The maximum atomic spin moment and density of states near the Fermi level shown for the following 14 crystals that contain nickel were obtained by calculation, with rSCAN as the method and VASP as the code.

```
crystal             max. spin moment of an atom (μB)  DOS within 0.2 eV of the Fermi level (states/eV per atom)
CoNi2Sn (Heusler)                                1.8                                                      1.485
Ni3Pt (Cu3Au type)                               0.8                                                      1.264
Fe3Co2Ni (P-3m1)                                 3.0                                                      1.143
Fe2CoNi (P4/mmm)                                 3.0                                                      0.990
CoNiRu2 (P4/mmm)                                 2.0                                                      0.914
CoNiW2 (P4/mmm)                                  1.6                                                      0.850
Co3Ni3Pt2 (P-4m2)                                2.1                                                      0.759
InNi3 (Cu3Au type)                               0.3                                                      0.727
FeNi (P4/mmm)                                    2.9                                                      0.605
FeNi3 (Cu3Au type)                               3.2                                                      0.603
MnNi (CsCl type)                                 3.8                                                      0.533
MnNi2Sb (Heusler)                                3.9                                                      0.493
GdNi2B2C (I4/mmm)                                6.8                                                      0.415
Sr2FeNiO6 (P4/mmm)                               3.1                                                      0.325
```

Among these crystals, GdNi2B2C has the largest maximum atomic spin moment (6.8 μB) and InNi3 the smallest (0.3 μB). In most cases, a crystal whose density of states near the Fermi level is higher has a smaller maximum atomic spin moment. One exception is Fe3Co2Ni. Its density of states near the Fermi level of 1.143 states/eV per atom is higher than the 0.727 states/eV per atom of InNi3, but its maximum atomic spin moment, 3.0 μB, is larger than that of InNi3, 0.3 μB. Fe2CoNi and Co3Ni3Pt2 likewise depart from the pattern. The density of states near the Fermi level is higher for Fe2CoNi (0.990 states/eV per atom) than for Co3Ni3Pt2 (0.759 states/eV per atom), whereas the maximum atomic spin moment is larger for Fe2CoNi (3.0 μB) than for Co3Ni3Pt2 (2.1 μB).